Calculations with HSE06 in the unnamed plane-wave code were carried out for 7 crystals that contain carbon. The table gives the resulting band gaps. The geometries were taken from an earlier relaxation carried out with PBEsol. Mean atomic masses are included for reference. They follow from the formula and are not outputs of the calculations.

```
crystal   structure  band gap (eV)  mean atomic mass (u)
ZrSi3C4        P3m1            1.1                 27.94
Mn4Co4CN     P4/mmm            0.0                 48.15
HfSi3C4        P3m1            1.6                 38.85
TiSi3C4        P3m1            1.8                 22.52
Mn4Co4CS     P4/mmm            0.0                 49.96
TiNb2CN2      P-6m2            0.0                 45.62
SiC            P3m1            2.9                 20.05
```

The sequence TiSi3C4 1.8 eV, ZrSi3C4 1.1 eV, HfSi3C4 1.6 eV replaces one element by the next heavier member of its group. The band gap neither rises nor falls consistently along it. As a rule, the crystals whose mean atomic mass is higher are those whose band gap is smaller. The tendency is not without exceptions.

The tendency does not hold for HfSi3C4 and ZrSi3C4: with 38.85 u the mean atomic mass of HfSi3C4 is higher than the 27.94 u of ZrSi3C4, while the band gap of HfSi3C4, 1.6 eV, is larger than that of ZrSi3C4, 1.1 eV. The 4 crystals that contain silicon have a mean band gap of 1.9 eV, compared with 0.0 eV for the remaining ones.